Table of mean nearest-neighbour distance and band gap across crystals that contain cadmium

This memo covers 12 crystals that contain cadmium. Their mean nearest-neighbour distance and band gap come from revPBE+D3 calculations run in SIESTA and are given in the table that follows. Unlike the other columns, the mean atomic mass needs no calculation, since the formula alone determines it.

```
crystal,structure,mean nearest-neighbour distance (Å),band gap (eV),mean atomic mass (u)
RbCdF3,cubic perovskite,2.4540,3.354,51.0
ZnCdO2,P3m1,2.0433,0.206,52.4
Zn3CdS4,Pm,2.3575,2.120,54.6
CsRbCd2F6,Fm-3m,2.4747,3.378,55.7
CdSnO2,P4/nmm,2.2630,1.191,65.8
Cd3Br2Cl2F2,Fmmm,2.4144,2.159,67.3
Cd2PCl,R3m,2.5519,0.000,72.8
Cd3SeS2,Imm2,2.5538,1.137,80.1
CdHgS2,R3m,2.5422,0.513,94.3
MgCd2Te2Se,P3m1,2.7019,0.732,97.2
Zn3CdTe4,Pm,2.6874,1.212,102.4
HgCdSe2,R3m,2.6658,0.000,117.7
```

Of the crystals listed, MgCd2Te2Se has the largest mean nearest-neighbour distance (2.7019 Å) and ZnCdO2 has the smallest mean nearest-neighbour distance (2.0433 Å). The table shows a positive tendency between mean nearest-neighbour distance and mean atomic mass. A larger mean nearest-neighbour distance mostly comes with a higher mean atomic mass. When RbCdF3 and CdSnO2 are compared, the tendency is reversed: RbCdF3 has the larger mean nearest-neighbour distance, 2.4540 Å against 2.2630 Å, yet its mean atomic mass is lower, 51.0 u against 65.8 u.